Crystals of space group P-6m2 compared by elastic constant C13, electron–phonon coupling constant, Drude plasma energy and basal-plane product of resistivity and mean free path

The values of elastic constant C13, electron–phonon coupling constant, Drude plasma energy and basal-plane product of resistivity and mean free path in this table are calculated, not measured. They come from PBEsol runs in the unnamed code for 7 crystals of space group P-6m2.

| crystal | C13 (GPa) | electron–phonon coupling λ | Drude plasma energy (eV) | basal-plane product of resistivity and mean free path (×10⁻¹⁶ Ω m²) |
|---|---|---|---|---|
| Sr2NiCuSb2 | 29.74 | 0.2 | 3.2 | 18.7 |
| CuRu5 | 167.24 | 0.4 | 6.7 | 5.0 |
| Sr2NiCuAs2 | 34.71 | 0.2 | 3.3 | 17.3 |
| W2P3 | 160.61 | 0.3 | 3.2 | 20.1 |
| Sr2NiCuP2 | 40.32 | 0.2 | 3.5 | 16.9 |
| SrCdGe | 21.78 | 0.6 | 3.1 | 27.0 |
| In2Ni3Cu | 75.05 | 0.2 | 4.2 | 16.8 |

The elastic constant C13 and the Drude plasma energy tend to rise together. Some crystals do not follow this. W2P3 and Sr2NiCuP2 do not fit the tendency. The elastic constant C13 is 160.61 GPa for W2P3 and 40.32 GPa for Sr2NiCuP2. The Drude plasma energy is 3.2 eV for W2P3 and 3.5 eV for Sr2NiCuP2, so the Drude plasma energy of W2P3 is lower.